**Mean nearest-neighbour distance and density of states near the Fermi level calculated for crystals of space group P2_1/m**

We report here the mean nearest-neighbour distance and density of states near the Fermi level of 9 crystals of space group P2_1/m, as calculated at the PBEsol level in the unnamed plane-wave code. It should be borne in mind that the mean atomic mass is determined by the formula and not by the calculations.

```
crystal  mean nearest-neighbour distance (Å)  mean atomic mass (u)  DOS within 0.2 eV of the Fermi level (states/eV per atom)
FeNiB2                                  1.94                 34.04                                                      0.387
Al2Ni                                   2.47                 37.55                                                      0.461
Al2Cu                                   2.57                 39.17                                                      0.292
ZrTiSi2                                 2.53                 48.82                                                      0.291
CoNiRu                                  2.48                 72.90                                                      1.443
TiPd                                    2.67                 77.14                                                      1.062
ZrHfSi2                                 2.58                 81.47                                                      0.239
AgMo                                    2.63                101.91                                                      0.527
WMo                                     2.72                139.90                                                      0.516
```

The mean atomic mass and the mean nearest-neighbour distance broadly increase together across the table. The comparison of CoNiRu with Al2Cu runs counter to this trend. Although CoNiRu has the higher mean atomic mass of the two (72.90 u against 39.17 u), its mean nearest-neighbour distance is smaller (2.48 Å against 2.57 Å).